**Computed band gaps for selected crystals of space group P6_422**

We calculated the band gaps for 6 crystals of space group P6_422 with r2SCAN in GPAW 26.7.0. The results are given in the table. All crystal structures had been relaxed beforehand with PBE. The mean atomic mass needed no calculation of the kind described above, since it followed from the formula alone.

| crystal | mean atomic mass (u) | band gap (eV) |
|---|---|---|
| MgTe | 76 | 2.377 |
| ZnS | 49 | 1.996 |
| ZnSe | 72 | 1.076 |
| ZnO | 41 | 0.780 |
| TaSi2 | 79 | 0.000 |
| NbSi2 | 50 | 0.000 |

With only one element exchanged for its heavier group partner at each step, the band gap did not move consistently: ZnO 0.780 eV, ZnS 1.996 eV, ZnSe 1.076 eV. The band gap did not follow the mean atomic mass in any clear way here.